**Table of calculated ionisation energy and electron affinity: films with (110) faces**

We calculate the ionisation energy and electron affinity of 13 films with (110) faces with TPSS, using VASP, and collect the values in the table below. Before these calculations, we relax all crystal structures with PBEsol.

| crystal | crystal structure | film | ionisation energy (eV) | electron affinity (eV) |
|---|---|---|---|---|
| CsCl(110) | CsCl type | 5.8 Å | 5.5 | 0.85 |
| In3As2P(110) | C222_1 | 17.1 Å | 4.9 | 3.90 |
| AlSb(110) | zinc blende | 8.7 Å | 4.9 | 4.17 |
| RbH(110) | rock salt | 12.6 Å | 3.3 | 0.71 |
| Si3Ge2(110) | C2/m | 7.7 Å, H-capped | 4.9 | 3.34 |
| ZrHfO4(110) | I4_1/a | 5.4 Å | 5.2 | 2.21 |
| YN(110) | rock salt | 6.9 Å | 2.7 | 1.66 |
| MgO(110) | – | 7 Å, Mg at the surface | 4.5 | 2.43 |
| Pb2SeS(110) | P4/mmm | 9.0 Å | 4.3 | 3.57 |
| LiCl(110) | rock salt | 14.3 Å | 6.8 | 1.28 |
| InAs(110) | zinc blende | 10.8 Å | 4.8 | 4.06 |
| NbAs(110) | I4_1md | 8.5 Å | 4.0 | 3.93 |
| ScAlGaN3(110) | I4mm | 8.6 Å | 4.1 | 2.37 |

Across these crystals, knowing the electron affinity tells little about the ionisation energy. The 3 crystals that contain arsenic have a mean electron affinity of 3.96 eV, the others a mean of 2.26 eV. RbH(110) marks the lower end of the electron affinity values with 0.71 eV, and AlSb(110) the upper end with 4.17 eV.